## Results for crystals of space group C2/m: longitudinal speed of sound, shear modulus and maximum zone-centre phonon frequency without LO shift

Calculated longitudinal speed of sound, shear modulus and maximum zone-centre phonon frequency without LO shift for 13 crystals of space group C2/m are tabulated here. Method: SevenNet-0+D3(BJ), program: SevenNet 0.13.0.

```
crystal	longitudinal speed of sound (km/s)	shear modulus (GPa)	max. phonon at Γ, no LO shift (cm⁻¹)
MgSiO3	8.26	82	1024.6
Nb4Cu2O11	4.49	14	843.8
HfSiGe2O8	7.50	122	811.7
Zr2HfSiO8	7.23	88	784.6
BaZr2O5	5.83	49	771.5
AlInO3	6.56	61	760.4
Ca2HfSnO6	6.46	76	756.3
HfSnPb2O6	5.10	69	752.6
Y2ScAlO6	7.19	68	714.2
La2ScAlO6	6.33	61	709.2
Sr2SnPbO6	5.27	49	657.9
Sr3Ca2O5	6.12	58	422.5
Rb2K3Cl5	3.62	10	150.8
```

Where the longitudinal speed of sound is higher, the shear modulus is higher in most cases. The comparison between Sr3Ca2O5 and HfSnPb2O6 breaks the pattern. The longitudinal speed of sound is 6.12 km/s for Sr3Ca2O5 and 5.10 km/s for HfSnPb2O6, but the shear modulus of Sr3Ca2O5, 58 GPa, is lower than the 69 GPa found for HfSnPb2O6. Ca2HfSnO6 and Y2ScAlO6 give one more exception. Although the longitudinal speed of sound of Y2ScAlO6 is higher (7.19 km/s compared with 6.46 km/s), the shear modulus of Y2ScAlO6 is lower: 68 GPa compared with 76 GPa for Ca2HfSnO6.